Calculated distance to the site's neighbours and change in volume per atom of point defects in crystals that contain niobium

The values in the table below are the distance to the site's neighbours and change in volume per atom of 7 point defects in crystals that contain niobium, calculated with SevenNet-l3i5 using SevenNet 0.13.0.

```json
[
  {"crystal": "Nb3AsP2", "crystal structure": "Imm2", "defect": "25% Pb", "mean distance to neighbours (Å)": 2.773, "change in volume (%)": 2.15},
  {"crystal": "Nb3Mo3C5N", "crystal structure": "P31m", "defect": "11.1% Bi", "mean distance to neighbours (Å)": 2.490, "change in volume (%)": 2.04},
  {"crystal": "Ti4NbN5", "crystal structure": "Immm", "defect": "10% O", "mean distance to neighbours (Å)": 2.239, "change in volume (%)": 0.76},
  {"crystal": "Nb3As", "crystal structure": "Pm-3n", "defect": "25% Ge", "mean distance to neighbours (Å)": 2.888, "change in volume (%)": 0.25},
  {"crystal": "Nb3Sn", "crystal structure": "Pm-3n", "defect": "Cd-doped, cell of 32 atoms", "mean distance to neighbours (Å)": 3.015, "change in volume (%)": 0.06},
  {"crystal": "Ta2NbMo4", "crystal structure": "Fmm2", "defect": "12.5% W", "mean distance to neighbours (Å)": 2.966, "change in volume (%)": 0.04},
  {"crystal": "BaNb4O6", "crystal structure": "P4/mmm", "defect": "Sr-doped, cell of 44 atoms", "mean distance to neighbours (Å)": 2.925, "change in volume (%)": -0.60}
]
```

The change in volume per atom and the distance to the site's neighbours broadly run against each other here, so that a larger change in volume per atom usually comes with a smaller distance to the site's neighbours. Not every pair fits, though. Nb3AsP2 with 25% Pb has a change in volume per atom of 2.15 % and Ti4NbN5 with 10% O one of 0.76 %, so Nb3AsP2 with 25% Pb is the one with the larger change in volume per atom, and still its distance to the site's neighbours of 2.773 Å is larger than the 2.239 Å of Ti4NbN5 with 10% O. No crystal in the table has a change in volume per atom above that of Nb3AsP2 with 25% Pb, which is 2.15 %, or below that of Sr-doped BaNb4O6, which is −0.60 %.